# Comparison of crystals that contain yttrium by calculated band gaps

Calculations with LDA (VWN) in FLEUR were carried out for 14 crystals that contain yttrium. The resulting band gaps are summarized in the table. The geometries used here had been obtained beforehand by relaxation with r2SCAN. The mean atomic mass listed in the table is obtained from the formula alone, not from the calculations. Band gaps calculated with LDA (VWN) are usually smaller than measured ones.

```
crystal       structure  mean atomic mass (u)  band gap (eV)
NaYSeS               Cm                    56          1.899
YInN2            P2_1/m                    58          0.652
YNiSb      half-Heusler                    90          0.286
YAlO3              P3m1                    33          2.736
YIn3         Cu3Au type                   108          0.000
YPtAs      half-Heusler                   120          0.000
YPtP       half-Heusler                   105          0.000
YScIn2N4           P3m1                    52          0.798
NaYS2              R-3m                    44          2.118
LuYIn6           P4/mmm                   119          0.000
YScInN3            Imm2                    48          1.090
LaYSb2           P4/mmm                   118          0.000
Y2AlIn3N6          Amm2                    53          0.525
YSc5N6             C2/m                    33          0.000
```

In most cases, the band gap is smaller where the mean atomic mass is higher. Counter to the trend, NaYSeS shows a band gap of 1.899 eV, which is larger than the 0.000 eV found for YSc5N6, even though NaYSeS has the higher mean atomic mass (56 u against 33 u).